### Crystals of two elements: calculated net spin moment per atom and Fermi velocity

For 8 crystals of two elements I calculated the net spin moment per atom and Fermi velocity with AM05, using SIESTA 5.4.2. The results are in the table. All structures had been relaxed with PBE first, and the calculations here were done on those.

| crystal | structure | net moment per atom (μB) | mean Fermi velocity (×10⁵ m/s) |
|---|---|---|---|
| VPd3 | Cu3Au type | 0.318 | 2.200 |
| Ni3Pd | Cu3Au type | 0.604 | 2.495 |
| CoRh | R-3m | 1.129 | 3.405 |
| MnGa | P4/mmm | 1.276 | 4.868 |
| FeNi2 | I4/mmm | 1.280 | 3.468 |
| MnAu2 | I4/mmm | 1.349 | 7.854 |
| FePd | R-3m | 1.625 | 3.613 |
| FePd | P4/mmm | 1.663 | 4.500 |

The lowest Fermi velocity belonged to VPd3 (2.200 ×10⁵ m/s) and the highest Fermi velocity to MnAu2 (7.854 ×10⁵ m/s). Crystals with a larger net spin moment per atom mostly had a higher Fermi velocity as well. FePd (R-3m) and MnGa did not fit this. The net spin moment per atom of FePd (R-3m) was larger (1.625 μB against 1.276 μB), but its Fermi velocity was lower, 3.613 ×10⁵ m/s against 4.868 ×10⁵ m/s.